Using Quantum ESPRESSO 7.5 with PBE, we calculated the band gap and formation energy of 13 crystals that contain gallium. The table summarises these values.

```
crystal     structure  band gap (eV)  formation energy (eV/atom)
Ga4In3As7         R3m          0.000                       -0.27
KGaF4          I4/mcm          4.788                       -2.64
Nb3Ga3N8           Pm          1.606                       -0.57
GaIn4AsP4        Imm2          0.260                       -0.26
Ga5Sb2As2P        R3m          0.000                       -0.24
GaIn3Sb4           Pm          0.000                       -0.11
Ga5Sb4N          Imm2          0.000                       -0.03
AlGa2P2N         P3m1          0.000                       -0.39
TiAlGa2P4          Pm          0.000                       -0.43
AlGaNi2        P4/mmm          0.000                       -0.52
AlGa2InSb4         Cm          0.000                       -0.13
Ga2InBi3        I-4m2          0.000                        0.02
Al5GaN6            R3          3.564                       -1.23
```

There is a general tendency for the band gap to be smaller in crystals whose formation energy is higher. An exception appears with GaIn4AsP4 and AlGaNi2. The band gap of GaIn4AsP4 is larger (0.260 eV, against 0.000 eV for AlGaNi2), even though GaIn4AsP4 has the higher formation energy (-0.26 eV/atom, against -0.52 eV/atom). Among these crystals, Ga2InBi3 has the highest formation energy, at 0.02 eV/atom, and KGaF4 the lowest formation energy, at -2.64 eV/atom.

One known feature of PBE is that its band gaps are usually smaller than the measured values.